### Calculated band gap and ionisation energy for films that contain silicon

This report covers 15 films that contain silicon. Their band gap and ionisation energy were obtained from HSE06@PBE calculations carried out with GPAW 26.7.0. The crystal structures were relaxed beforehand with PBEsol, a different method from the one used for these values.

```
crystal          crystal structure              film  band gap (eV)  ionisation energy (eV)
SiO2(100)                 P4_32_12             5.0 Å            7.6                    9.92
SiGeO4(010)                     Pc             7.1 Å            4.9                    9.39
In2Si2O7(110)                 C2/m            10.4 Å            4.2                    8.68
HfSiO4(010)                   Cmmm            16.3 Å            3.3                    8.35
LaTaSi2O8(100)               I-4m2            10.3 Å            4.9                    8.16
ZrSi3O8(010)                  Cmmm             9.5 Å            4.5                    7.99
CsRbSiI5Br(010)               Imm2             7.9 Å            1.5                    6.23
SiC(110)               zinc blende  20.0 Å, H-capped            2.5                    5.67
GeSiC2(11-20)                  R3m   7.9 Å, H-capped            3.1                    5.39
Si3Ge2Sn(010)                 Imm2   4.0 Å, H-capped            2.2                    5.13
SiGe(10-10)               wurtzite  13.5 Å, H-capped            1.3                    4.67
Li2CdSiO4(100)                C2/m            14.4 Å            3.2                    3.97
Mg2Si(111)            antifluorite            11.0 Å            1.0                    3.56
ZrSiC2(10-10)               P6_3mc            14.3 Å            0.7                    3.50
Sr2Si(010)                    Pnma            10.2 Å            0.5                    2.78
```

If you compare two crystals from the table, the one with the higher ionisation energy usually also has the larger band gap. The tendency does not hold for CsRbSiI5Br(010) and Li2CdSiO4(100). The ionisation energy of CsRbSiI5Br(010) is higher, 6.23 eV compared with 3.97 eV, but its band gap, 1.5 eV, is smaller than that of Li2CdSiO4(100), 3.2 eV. The 7 crystals that contain oxygen have a mean band gap of 4.7 eV, the others one of 1.6 eV.